## Scandium-doped crystals and their change in volume per atom, substitution energy, distance to the site's neighbours and density of states near the Fermi level

Below you'll find 7 scandium-doped crystals with their change in volume per atom, substitution energy, distance to the site's neighbours and density of states near the Fermi level. These are calculated values. The method was r2SCAN, run in VASP.

```
crystal	crystal structure	defect	change in volume (%)	substitution energy (eV)	mean distance to neighbours (Å)	DOS within 0.4 eV of the Fermi level (states/eV per atom)
YPt5	P6/mmm	Sc-doped, cell of 36 atoms	-0.48	1.228	3.30	0.635
Y5Ir3	P4/ncc	Sc-doped, cell of 32 atoms	-1.01	-0.304	3.08	0.635
CaSi2	R-3m	Sc-doped, cell of 24 atoms	-2.56	0.375	2.95	0.242
NiSi2	fluorite	Sc-doped, cell of 24 atoms	5.80	2.730	2.60	0.301
Zr2Al4C5	R-3m	Sc-doped, cell of 33 atoms	-0.11	0.639	2.39	0.159
ZrNb2CN2	Immm	Sc-doped, cell of 30 atoms	-0.60	-0.580	2.25	0.346
TiC	rock salt	Sc-doped, cell of 32 atoms	1.33	1.333	2.23	0.146
```

Sc-doped YPt5 has the largest distance to the site's neighbours in the table, at 3.30 Å. Sc-doped TiC has the smallest, at 2.23 Å. Crystals with a larger distance to the site's neighbours mostly have a higher density of states near the Fermi level as well. It is a tendency, not a strict rule. Sc-doped CaSi2 is one case that doesn't fit. Its distance to the site's neighbours of 2.95 Å is larger than the 2.25 Å of Sc-doped ZrNb2CN2. Its density of states near the Fermi level of 0.242 states/eV per atom is lower than the 0.346 states/eV per atom of Sc-doped ZrNb2CN2. Sc-doped ZrNb2CN2 and Sc-doped TiC have nearly the same distance to the site's neighbours, 2.25 Å and 2.23 Å. Their density of states near the Fermi level differs clearly, 0.346 states/eV per atom against 0.146 states/eV per atom. Averaged over the 3 crystals that contain carbon, the distance to the site's neighbours is 2.29 Å. For the rest it is 2.98 Å. The defects carry no charge. Their energies count atoms as exchanged with the pure elements.